Crystals that contain hafnium: refractive index, minimum optical phonon frequency, mean nearest-neighbour distance and static permittivity

The following values of refractive index, minimum optical phonon frequency, mean nearest-neighbour distance and static permittivity were obtained by calculation for 6 crystals that contain hafnium. All calculations used LDA as implemented in the unnamed code.

| crystal | structure | long-wavelength refractive index | min. optical phonon at Γ (cm⁻¹) | mean nearest-neighbour distance (Å) | static relative permittivity |
|---|---|---|---|---|---|
| CaHfF6 | Fm-3m | 1.41 | 18.1 | 2.01 | 5.5 |
| HfO2 | P3_121 | 1.65 | 24.6 | 1.93 | 4.4 |
| HfTiO4 | F-43m | 1.65 | 43.3 | 1.81 | 4.9 |
| HfO2 | P4_2/nmc | 2.28 | 103.0 | 2.05 | 56.3 |
| Ba2HfTiO6 | Fm-3m | 2.36 | 119.2 | 2.15 | 69.9 |
| ZrHfO4 | P4/mmm | 2.37 | −204.7 | 2.17 | 35.5 |

In general, the refractive index is higher where the mean nearest-neighbour distance is larger. CaHfF6 and HfTiO4 do not follow the tendency. The mean nearest-neighbour distance is 2.01 Å for CaHfF6 and 1.81 Å for HfTiO4, so larger for CaHfF6, while the refractive index of CaHfF6 (1.41) is lower than that of HfTiO4 (1.65). The largest mean nearest-neighbour distance in the table is that of ZrHfO4, at 2.17 Å, and the smallest is that of HfTiO4, at 1.81 Å. A remark on the table that follows: imaginary phonon frequencies are recorded as negative numbers. Their presence means that the structure is unstable in the form considered.